Point defects in crystals that contain molybdenum: change in volume per atom and density of states near the Fermi level

The table below covers 6 point defects in crystals that contain molybdenum. For each one it gives the change in volume per atom and density of states near the Fermi level as I computed them with PBEsol in Quantum ESPRESSO.

```
crystal       crystal structure                      defect  change in volume (%)  DOS within 0.4 eV of the Fermi level (states/eV per atom)
TaW2Mo2C5                  P3m1   V-doped, cell of 40 atoms                 -0.57                                                      0.337
TaMo3N4                   P-6m2                       25% C                  1.40                                                      0.347
ZrAlMoN3                   I4mm                     16.7% S                  8.41                                                      0.371
Zr3Ta3Mo2Si4               Amm2   W-doped, cell of 24 atoms                 -0.06                                                      0.636
Mo                          bcc  Zn-doped, cell of 32 atoms                 -0.34                                                      0.636
TiTaMo2                 Heusler  Hf-doped, cell of 32 atoms                  0.92                                                      1.074
```

In this set, the density of states near the Fermi level and the change in volume per atom don't seem to be connected in any obvious way. Of all the entries, Hf-doped TiTaMo2 comes out with the highest density of states near the Fermi level (1.074 states/eV per atom), while the lowest density of states near the Fermi level belongs to V-doped TaW2Mo2C5 (0.337 states/eV per atom).